We look at 7 fluorine-doped crystals. Their change in volume per atom and distance to the site's neighbours were calculated with PBE. The code was VASP 6.6.1.

\begin{tabular}{lrrrr}
\hline
crystal & crystal structure & defect & change in volume (\%) & mean distance to neighbours (Å) \\
\hline
CuBiTeO & P4/nmm & F-doped, cell of 32 atoms & 0.6 & 2.5286 \\
BaZrO3 & I4/mcm & F-doped, cell of 30 atoms & 0.6 & 2.2390 \\
TaC & I4/mmm & F-doped, −2\% biaxial strain in the (001) plane, cell of 32 atoms & 1.0 & 2.4259 \\
TeO3 & R-3c & F-doped, cell of 32 atoms & 2.7 & 2.0895 \\
ZrNbO4 & P-4m2 & F-doped, cell of 24 atoms & 2.8 & 2.0864 \\
Ag2O & Pn-3m & F-doped, cell of 24 atoms & 3.3 & 2.2592 \\
Ag2PdP2O7 & C2/c & F-doped, cell of 24 atoms & 3.9 & 1.8502 \\
\hline
\end{tabular}

The distance to the site's neighbours ranges from 1.8502 Å for F-doped Ag2PdP2O7 to 2.5286 Å for F-doped CuBiTeO. Compare distance to the site's neighbours and change in volume per atom. In most cases, the crystal with the larger distance to the site's neighbours has the smaller change in volume per atom. Compare F-doped Ag2O with F-doped TeO3. F-doped Ag2O has the larger distance to the site's neighbours: 2.2592 Å against 2.0895 Å. Its change in volume per atom is larger, though: 3.3 % against 2.7 %. Compare F-doped BaZrO3 and F-doped Ag2O. The distance to the site's neighbours is almost equal (2.2390 Å, 2.2592 Å). The change in volume per atom is not (0.6 %, 3.3 %).